Summary of density and minimum optical phonon frequency for crystals of space group C2/m that contain selenium

Listed below are 14 crystals of space group C2/m that contain selenium together with their density and minimum optical phonon frequency. These values were obtained from SevenNet-0 calculations in SevenNet.

| crystal | density (g/cm³) | min. optical phonon at Γ (cm⁻¹) |
|---|---|---|
| Li2Se3C | 3.2 | -75.4 |
| MgTi2Se2S2 | 4.2 | 69.5 |
| MgZnGeSe4 | 4.6 | -84.3 |
| Sn6SeS5 | 5.2 | -116.7 |
| Ti2NiSe2S2 | 5.2 | 82.5 |
| Sc2Ge3Te3Se3 | 5.2 | -105.1 |
| Y4NbBi2SbSe14 | 5.5 | -47.9 |
| MgHfZnSe4 | 5.7 | -84.5 |
| Sb4Te3Se3 | 5.8 | -40.7 |
| TiMo2SnSe8 | 5.9 | -71.5 |
| TaNbAl2Se8 | 6.0 | -91.3 |
| Zn4Te2SeS | 6.2 | -115.2 |
| Ge3Bi2Te3Se3 | 6.4 | -123.7 |
| CdPb5Se6 | 7.8 | 31.2 |

The minimum optical phonon frequency and the density of these crystals do not appear to be related in any clear way. Where a frequency in this table is negative, it represents an imaginary mode. A structure with such a mode is not stable in this form.